Calculated mean nearest-neighbour distance and surface energy of films that contain titanium

We calculated the mean nearest-neighbour distance and surface energy of 10 films that contain titanium with MACE-MPA-0+D3(BJ), using MACE, and collected the results in the table below.

```
crystal         crystal structure    film  mean nearest-neighbour distance (Å)  surface energy (J/m²)
TiNiSi(110)          half-Heusler   7.9 Å                                2.332                  2.683
SrCaTi2O6(100)              I-42m  10.8 Å                                1.989                  1.267
TiGe2O6(001)                   C2  11.7 Å                                1.764                  0.675
Sr2ZrTiO6(100)               I4/m  11.4 Å                                2.063                  1.264
Ti2O3(100)                   Pnma  11.8 Å                                1.997                  1.451
TiO2(001)                  P2_1/c   5.0 Å                                1.827                  0.870
SrTiO3(100)                I4/mcm   5.6 Å                                1.970                  1.187
HfTiO4(100)                    C2   9.7 Å                                1.894                  1.210
TiSnO4(100)                  Cmmm  10.0 Å                                1.949                  1.343
TiGeO4(010)                  Cmmm   6.4 Å                                1.854                  0.941
```

- For the mean nearest-neighbour distance, the range runs from 1.764 Å for TiGe2O6(001) up to 2.332 Å for TiNiSi(110).
- Broadly speaking, the crystals whose mean nearest-neighbour distance is larger are also the ones whose surface energy is higher.
- One exception is Sr2ZrTiO6(100) compared with TiSnO4(100): Sr2ZrTiO6(100) has the larger mean nearest-neighbour distance of the two (2.063 Å against 1.949 Å), yet its surface energy is lower (1.264 J/m² against 1.343 J/m²).